### Crystals that contain scandium: elastic constant C11 and Debye temperature

Below are elastic constant C11 and Debye temperature of 7 crystals that contain scandium. All values come from PBEsol calculations in the unnamed plane-wave code.

<table>
<tr><th>crystal</th><th>structure</th><th>C11 (GPa)</th><th>elastic Debye temperature (K)</th></tr>
<tr><td>Sc2HfN3</td><td>P-3m1</td><td>476.0</td><td>711.66</td></tr>
<tr><td>Sc2ZrN3</td><td>P-3m1</td><td>463.3</td><td>827.22</td></tr>
<tr><td>Sc2AlN3</td><td>I4/mmm</td><td>447.6</td><td>944.12</td></tr>
<tr><td>Sc2InN3</td><td>I4/mmm</td><td>399.5</td><td>690.46</td></tr>
<tr><td>ScGa3C3</td><td>P6_3/mmc</td><td>388.0</td><td>674.48</td></tr>
<tr><td>LiScRhSb</td><td>F-43m</td><td>169.8</td><td>387.11</td></tr>
<tr><td>Sc3O</td><td>P6_322</td><td>157.3</td><td>486.15</td></tr>
</table>

- Crystals with a higher Debye temperature mostly have a higher elastic constant C11.
- An exception: the Debye temperature of Sc2AlN3 is higher than that of Sc2HfN3 (944.12 K against 711.66 K), whereas its elastic constant C11 is lower (447.6 GPa against 476.0 GPa).
- The mean Debye temperature is 793.37 K for the 4 crystals that contain nitrogen and 515.91 K for the remainder.